We calculated band gap and maximum atomic spin moment for 11 crystals that contain oxygen. The method was PBE and the program was CP2K 2026.2. The results are collected in the table below. These results come from calculations alone. They do not show that all of the crystals can be made, and some have only ever existed on paper.

| crystal | band gap (eV) | max. spin moment of an atom (μB) |
|---|---|---|
| MnO (P4_2/mmc) | 0.00 | 3.721 |
| FeAsO3 (R3m) | 1.08 | 3.969 |
| TaCrO4 (I-4m2) | 0.45 | 3.033 |
| Cr3SiO8 (Pmmm) | 0.00 | 2.347 |
| TiCrPb2O6 (P4/mmm) | 0.00 | 2.219 |
| MnFeC2O6 (R-3) | 0.00 | 4.880 |
| FeSbO3 (R3c) | 1.12 | 3.939 |
| Li2MgMn3O8 (R-3m) | 1.25 | 2.973 |
| V3GeS4O (P-6m2) | 0.00 | 2.435 |
| TaVO4 (Cmc2_1) | 0.54 | 2.173 |
| AlFeBiAsO6 (R3) | 1.07 | 4.207 |

For the band gap, a mean of 0.82 eV holds for the 4 crystals that contain iron, and a mean of 0.32 eV for the others. Put the maximum atomic spin moment column next to the band gap column and no pattern appears. In this set there is no clear link between them.